I ran PBE calculations in VASP for 6 crystals of space group P3m1, and the table collects their net spin moment per atom, Fermi velocity and formation energy.

```
crystal,net moment per atom (μB),mean Fermi velocity (×10⁵ m/s),formation energy (eV/atom)
ZnCoTe2,0.5,3.029,-0.0795
AlFePN,0.9,2.738,0.0216
CoNiPd,0.9,2.916,0.0714
FeCuSO,1.1,1.770,-0.4965
MnCoPI,1.1,2.842,-0.0560
EuGeN2,1.7,0.914,-0.3040
```

I see a general tendency for a larger net spin moment per atom to go with a lower Fermi velocity. One case against the trend: for MnCoPI the net spin moment per atom is 1.1 μB and the Fermi velocity is 2.842 ×10⁵ m/s, for AlFePN the net spin moment per atom is 0.9 μB and the Fermi velocity is 2.738 ×10⁵ m/s. The larger net spin moment per atom here comes with the higher Fermi velocity. Mean Fermi velocity: 2.929 ×10⁵ m/s for the 3 crystals that contain cobalt, 1.807 ×10⁵ m/s for all others.